# Films that contain selenium and their band gap, ionisation energy and electron affinity

We consider here 13 films that contain selenium, whose band gap, ionisation energy and electron affinity were computed with PBEsol in Quantum ESPRESSO 7.5 and are listed in the table that follows.

```
crystal	crystal structure	film	band gap (eV)	ionisation energy (eV)	electron affinity (eV)
Sc2GeTe2Se2(010)	Imm2	5.7 Å	0.73	5.007	4.3
Be3Te2Se(110)	–	12 Å, Se at the surface	1.58	5.240	3.7
ZnCdSeS(11-20)	P3m1	4.0 Å	2.55	6.098	3.6
Zn2SeS(10-10)	P6_3mc	16.8 Å	1.50	5.524	4.0
Zn4SeS3(010)	Cm	3.8 Å	3.04	6.216	3.2
TeSe2(10-11)	–	10 Å, Se at the surface	0.21	4.998	4.8
InCuSe2(11-20)	R3m	4.1 Å	1.27	5.316	4.0
GeSn2Te2Se(11-20)	P3m1	4.3 Å	0.76	4.643	3.9
MgCd4Se5(100)	I-4m2	6.4 Å	1.54	5.621	4.1
Be4CdSe5(100)	I-4m2	5.6 Å	0.78	5.126	4.3
LaCuSeO(100)	P4/nmm	8.0 Å	1.40	3.666	2.3
MgCd3Se2S2(010)	Cm	10.5 Å	1.69	5.952	4.3
Pb4TeSe2S(100)	I4/mmm	6.2 Å	1.00	4.277	3.3
```

Of the crystals in the table, Zn4SeS3(010) has the largest band gap, at 3.04 eV, and TeSe2(10-11) the smallest, at 0.21 eV. The ionisation energy and the band gap broadly rise together: where the one is higher, the other is usually larger as well. Compare Sc2GeTe2Se2(010) with LaCuSeO(100): the ionisation energy is higher for Sc2GeTe2Se2(010) (5.007 eV, against 3.666 eV), whereas the band gap is smaller (0.73 eV, against 1.40 eV). The tendency is also broken by Zn2SeS(10-10) and Be3Te2Se(110). Of the two, Zn2SeS(10-10) has the higher ionisation energy, 5.524 eV as against 5.240 eV, while its band gap (1.50 eV) is nonetheless smaller than that of Be3Te2Se(110) (1.58 eV).